### Table of band gaps for crystals of three elements

The band gaps of 8 crystals of three elements are tabulated below. I obtained them from calculations with QSGW, carried out in VASP. Structural relaxation was done separately, with r2SCAN, before the calculations reported here. Mean atomic mass is fixed by the formula, so it is not a result of these calculations.

| crystal | structure | mean atomic mass (u) | band gap (eV) |
|---|---|---|---|
| NbTlPt | half-Heusler | 164.1 | 1.0 |
| BaZrO3 | cubic perovskite | 55.3 | 5.6 |
| YCuO2 | P6_3/mmc | 46.1 | 5.2 |
| LaAlO3 | R-3c | 42.8 | 6.4 |
| ScSbO4 | Cmmm | 38.5 | 4.8 |
| KNbO3 | R3m | 36.0 | 4.8 |
| ZrSiO4 | I4_1/amd | 30.6 | 8.3 |
| Al4PN3 | Pm-3m | 22.6 | 2.3 |

Within this table, the mean atomic mass does not follow the band gap in either direction. I find the largest band gap for ZrSiO4, 8.3 eV, and the smallest band gap for NbTlPt, 1.0 eV.